This page collects calculated change in volume per atom and distance to the site's neighbours for 12 point defects in crystals that contain aluminium. The calculations used MACE-MPA-0 in MACE 0.3.16.

```
crystal,crystal structure,defect,change in volume (%),mean distance to neighbours (Å)
AlN,wurtzite,12.5% O,2.01,2.004
Al2CoNi,P4/mmm,25% Au,4.48,2.636
Al10WMo,P312,"Zn-doped, cell of 36 atoms",-0.29,2.767
YSc2AlN4,Cm,"O-doped, cell of 32 atoms",-0.51,2.335
AlGaIn2Sb3As,Cm,"Si-doped, cell of 32 atoms",-1.68,2.577
AlGa2As3,P3m1,"Pb-doped, cell of 24 atoms",2.76,2.705
ScAl2InO6,P-3m1,"Cl-doped, cell of 40 atoms",3.27,2.243
AlSb,wurtzite,12.5% Ge,0.10,2.726
Mn4Al11,P-1,"Co-doped, cell of 30 atoms",-0.43,2.604
GaAl3N4,Pm,16.7% Sc,4.14,2.046
AlInCdO4,R3m,"N-doped, cell of 28 atoms",0.43,1.906
AlAs,wurtzite,"Ge-doped, cell of 36 atoms",-0.61,2.489
```

The largest distance to the site's neighbours in the table belongs to Zn-doped Al10WMo, at 2.767 Å. The smallest belongs to N-doped AlInCdO4, at 1.906 Å. Sorting by change in volume per atom does not bring any clear order into the distance to the site's neighbours. The mean distance to the site's neighbours is 2.128 Å for the 3 crystals that contain nitrogen. It is 2.517 Å for all other entries.